## Computed values of minimum direct gaps for crystals that contain titanium

The table lists the minimum direct gaps of 11 crystals that contain titanium, as calculated with GLLB-SC in GPAW. The geometries used here had been relaxed with r2SCAN. Unlike the other values, the mean atomic mass follows from the chemical formula.

```
crystal             minimum direct gap (eV)  mean atomic mass (u)
Ti5SiN8 (F-43m)                        1.46                  27.1
BaSrTi2O6 (P4/mmm)                     3.98                  41.7
BaCaTi2O6 (P4/mmm)                     4.07                  36.9
Hf3TiO8 (P2/m)                         4.52                  59.3
Ca2TiSnO6 (P4/mmm)                     4.52                  34.3
ZrHfTiSiO8 (P2)                        4.88                  39.5
Hf2TiGeO8 (P2)                         5.43                  50.5
HfTiO4 (Cm)                            5.51                  48.4
Mg4TiSnO8 (F-43m)                      5.77                  28.0
HfTiO4 (I4_1/amd)                      6.12                  48.4
Y2Ti2O7 (C2/m)                         6.42                  35.0
```

Within this set of crystals, the mean atomic mass shows no evident dependence on the minimum direct gap. The minimum direct gap ranges from 1.46 eV for Ti5SiN8 to 6.42 eV for Y2Ti2O7.